For 7 point defects in crystals that contain aluminium, the table gives the distance to the site's neighbours and change in volume per atom. These are calculated values, obtained with PBEsol in the unnamed plane-wave code.

```
crystal     crystal structure                                                                defect  mean distance to neighbours (Å)  change in volume (%)
NbAlO4                   C2/m                                            Sn-doped, cell of 36 atoms                           2.0400                   3.0
AlGa3PN3                   Cm                                                              5.56% Zn                           2.1116                  -0.6
AlGa3In2N6               P3m1                                                              4.17% Ge                           2.2801                   3.4
MnAlFe2                  Immm  Ni-doped, +0.75% biaxial strain in the (100) plane, cell of 32 atoms                           2.4440                   0.1
AlCuHg2S4                 I-4                                            In-doped, cell of 40 atoms                           2.5338                   0.8
AlIn3S6                    R3                                            Pb-doped, cell of 40 atoms                           2.7260                   3.2
Ti4AlN3              P6_3/mmc                                                                25% In                           2.9642                   1.1
```

The distance to the site's neighbours is largest for Ti4AlN3 with 25% In, with 2.9642 Å, and smallest for Sn-doped NbAlO4, with 2.0400 Å. Sorting the crystals by distance to the site's neighbours does not put them in any recognizable order of change in volume per atom.